Listed below are the distance to the site's neighbours, maximum atomic spin moment and change in volume per atom of 8 point defects in crystals that contain tellurium, as calculated with rev-vdW-DF2 in VASP 6.6.1.

```
crystal     crystal structure                      defect  mean distance to neighbours (Å)  max. spin moment of an atom (μB)  change in volume (%)
NbWTe2S2                P-6m2  Fe-doped, cell of 24 atoms                             2.62                               0.7                -2.321
GeSb4Te7                P-3m1                      25% Ti                             2.88                               0.8                -4.023
MoTe2                     R3m                    8.33% Fe                             2.62                               1.4                -0.329
HfVTe4                   P2/m  Nb-doped, cell of 24 atoms                             2.82                               1.5                 0.661
W4Te7Se                  P3m1  Fe-doped, cell of 36 atoms                             2.57                               1.5                -0.247
WMo3Te6Se2               Pmm2  Fe-doped, cell of 24 atoms                             2.65                               1.8                -0.677
TiTaTe4                 P-3m1  Mn-doped, cell of 24 atoms                             2.70                               2.8                -0.208
Ni2SbTe2             P6_3/mmc                    8.33% Mn                             2.66                               2.8                 1.036
```

At the top end of the change in volume per atom range stands Ni2SbTe2 with 8.33% Mn with 1.036 %. The bottom end is GeSb4Te7 with 25% Ti with -4.023 %. Crystals with a larger change in volume per atom mostly have a larger maximum atomic spin moment as well, though the rule does not hold for every pair. Against this tendency, Nb-doped HfVTe4 has a larger change in volume per atom than Fe-doped WMo3Te6Se2 (0.661 % against -0.677 %) but a smaller maximum atomic spin moment (1.5 μB against 1.8 μB).